## Table of longitudinal speed of sound and volume per atom for crystals that contain nickel

This table holds 12 crystals that contain nickel. Its columns give the longitudinal speed of sound and volume per atom. All values came from MACE-MPA-0 calculations in MACE 0.3.16. Not all of these crystals are known to be makeable. Some exist only as calculations.

| crystal | longitudinal speed of sound (km/s) | volume per atom (Å³) |
|---|---|---|
| NiAgPt2 (P4/mmm) | 4.1 | 14.96 |
| Ni6WMo (P-6m2) | 5.5 | 11.97 |
| ZrHf2NiSi4 (Pm) | 5.2 | 16.24 |
| Co3NiSiGe (Pm) | 6.2 | 11.14 |
| Fe3Ni4Pt (I4/mmm) | 5.7 | 12.00 |
| FeNi2Rh (P3m1) | 5.5 | 12.35 |
| Ni2GeP (P-6m2) | 5.3 | 13.44 |
| Ni3PtRu3Ge4 (P3m1) | 5.0 | 14.21 |
| Ni4Pt4Si5Ge3 (Pm) | 4.9 | 14.35 |
| Ni3Pt5Si8Ge8 (I4/mmm) | 4.6 | 16.58 |
| MnNi6Pd (P4/mmm) | 5.8 | 11.78 |
| HfNiSi (half-Heusler) | 5.4 | 15.98 |

We saw a tendency in the table. Where the volume per atom was larger, the longitudinal speed of sound was mostly lower. An exception appeared with HfNiSi. Its volume per atom of 15.98 Å³ exceeded the 14.21 Å³ of Ni3PtRu3Ge4. Its longitudinal speed of sound of 5.4 km/s was nonetheless higher than that of Ni3PtRu3Ge4, which was 5.0 km/s. The same happened with ZrHf2NiSi4 and NiAgPt2. ZrHf2NiSi4 had a larger volume per atom (16.24 Å³ for ZrHf2NiSi4, 14.96 Å³ for NiAgPt2). But its longitudinal speed of sound was higher, at 5.2 km/s compared with 4.1 km/s. The 5 crystals that contain platinum had a mean longitudinal speed of sound of 4.9 km/s. The others averaged 5.6 km/s.